For 13 mercury-doped crystals that contain tellurium, we collect here the change in volume per atom and gap between filled and empty levels as obtained from PBEsol calculations carried out in the unnamed code.

| crystal | crystal structure | defect | change in volume (%) | gap between filled and empty levels (eV) |
|---|---|---|---|---|
| AlAgSnTe4 | I-4 | Hg-doped, cell of 35 atoms | −0.7 | 0.0 |
| Ga4SnSb2Te | I-42m | Hg-doped, cell of 32 atoms | 0.6 | 0.0 |
| SrTe | rock salt | Hg-doped, cell of 32 atoms | −1.2 | 0.6 |
| Zn5Te4Se | R3m | Hg-doped, cell of 40 atoms | 1.1 | 0.5 |
| Ag2SiTe3 | Cmc2_1 | Hg-doped, cell of 36 atoms | 1.1 | 0.0 |
| MgCu2GeTe4 | I-42m | Hg-doped, cell of 40 atoms | 2.3 | 0.0 |
| ZnCu2SiTe4 | I-42m | Hg-doped, cell of 32 atoms | 1.3 | 0.1 |
| ZnTe | P6_422 | Hg-doped, cell of 24 atoms | 1.7 | 0.3 |
| GaAgTe2 | I-42d | Hg-doped, cell of 32 atoms | 0.8 | 0.0 |
| AlAgTe2 | I-42d | Hg-doped, cell of 32 atoms | 0.9 | 0.0 |
| CdTe | P3_121 | Hg-doped, cell of 24 atoms | 0.3 | 0.0 |
| Zn4CdTe4Se | Imm2 | Hg-doped, cell of 50 atoms | 0.1 | 0.9 |
| In3CuAs2Te2 | P-4m2 | Hg-doped, cell of 32 atoms | 2.7 | 0.0 |

The largest change in volume per atom in the table belongs to Hg-doped In3CuAs2Te2 (2.7 %), and the smallest to Hg-doped SrTe (−1.2 %). For these crystals, the change in volume per atom and the gap between filled and empty levels appear to vary independently of one another. If we separate the 3 crystals that contain copper from the rest, their mean change in volume per atom is 2.1 %, against 0.5 % for the others.